The volume per atom and maximum atomic spin moment of crystals of space group Cm

This table holds calculated values, not measured ones: the volume per atom and maximum atomic spin moment of 12 crystals of space group Cm, obtained with PBEsol in VASP.

```
crystal      volume per atom (Å³)  max. spin moment of an atom (μB)
MnCdSe2                      25.8                              4.14
MnZnO2                       12.1                              4.12
MnZnSe2                      22.9                              4.07
MnZnTe2                      28.6                              4.06
MnZnS2                       19.5                              3.99
MnZnTeSe                     20.4                              3.95
FeCo3Ni6Ru2                  11.0                              2.24
Co2Ni                        10.3                              1.62
CoCu                         10.9                              1.55
ZnNiO2                       11.3                              1.23
FeCo3B4                       7.6                              0.51
FePt3B4                      10.0                              0.34
```

A larger maximum atomic spin moment usually goes with a larger volume per atom here. MnZnO2 and MnZnTe2 go against this: with 4.12 μB against 4.06 μB, MnZnO2 has the larger maximum atomic spin moment, while its volume per atom (12.1 Å³) is smaller than that of MnZnTe2 (28.6 Å³).

Another case I want to point out involves Co2Ni and ZnNiO2. I obtain a maximum atomic spin moment of 1.62 μB for Co2Ni and 1.23 μB for ZnNiO2, so Co2Ni has the larger maximum atomic spin moment. The volume per atom of Co2Ni, however, is smaller, with 10.3 Å³ for Co2Ni against 11.3 Å³ for ZnNiO2. I find almost the same maximum atomic spin moment for MnZnO2 and MnZnTe2, 4.12 μB against 4.06 μB, while the volume per atom differs clearly: 12.1 Å³ against 28.6 Å³. Of all the crystals here, MnCdSe2 has the largest maximum atomic spin moment (4.14 μB), while FePt3B4 has the smallest (0.34 μB). The mean maximum atomic spin moment is 4.05 μB for the 6 crystals that contain manganese and 1.25 μB for all other crystals here.